## Distance to the site's neighbours, maximum gap near the Fermi level and substitution energy computed for a set of arsenic-doped crystals

The distance to the site's neighbours, maximum gap near the Fermi level and substitution energy given here for 15 arsenic-doped crystals are results of r2SCAN calculations run in GPAW.

```
crystal    crystal structure                      defect  mean distance to neighbours (Å)  max. gap near the Fermi level (eV)  substitution energy (eV)
Mg2Si           antifluorite  As-doped, cell of 24 atoms                           2.8201                                 0.2                    -1.002
Si3Sn                  P-4m2  As-doped, cell of 32 atoms                           2.4485                                 0.2                     0.224
Si7Ge                  P-43m  As-doped, cell of 32 atoms                           2.4309                                 0.4                     0.435
Ge2TeSe                  R3m  As-doped, cell of 28 atoms                           2.8323                                 0.4                     0.484
Si5Ge7                    R3  As-doped, cell of 24 atoms                           2.4812                                 0.4                     0.538
Si4Ge                    R3m  As-doped, cell of 30 atoms                           2.4249                                 0.6                     0.553
Ru4Si3Ge                  R3  As-doped, cell of 32 atoms                           2.7639                                 0.2                     0.561
NaAlTeS                 Pmm2  As-doped, cell of 32 atoms                           2.4350                                 0.3                     0.564
Si3Ge2                    Cm  As-doped, cell of 30 atoms                           2.4600                                 0.7                     0.620
MgZnTe2                P-4m2  As-doped, cell of 32 atoms                           2.4931                                 2.0                     1.799
Be3CdSeS3               P3m1  As-doped, cell of 32 atoms                           2.1994                                 1.6                     2.534
Zn5CdS6                 P3m1  As-doped, cell of 36 atoms                           2.4363                                 2.0                     2.582
GeC              zinc blende  As-doped, cell of 32 atoms                           2.3118                                 1.2                     2.605
ZnS              zinc blende  As-doped, cell of 32 atoms                           2.3741                                 2.4                     2.850
CsLi3S2                P-3m1  As-doped, cell of 36 atoms                           2.4785                                 1.9                     3.317
```

As a tendency, the maximum gap near the Fermi level increases with the substitution energy. The tendency does not hold for As-doped Ru4Si3Ge and As-doped Si7Ge. Although As-doped Ru4Si3Ge has a higher substitution energy, 0.561 eV against 0.435 eV, its maximum gap near the Fermi level of 0.2 eV is smaller than the 0.4 eV of As-doped Si7Ge. As-doped GeC and As-doped MgZnTe2 also depart from the tendency. Although As-doped GeC has the higher substitution energy of the two (2.605 eV against 1.799 eV), its maximum gap near the Fermi level of 1.2 eV is smaller than the 2.0 eV found for As-doped MgZnTe2. The defects are neutral. For their energies, atoms are taken from or given to the pure elements.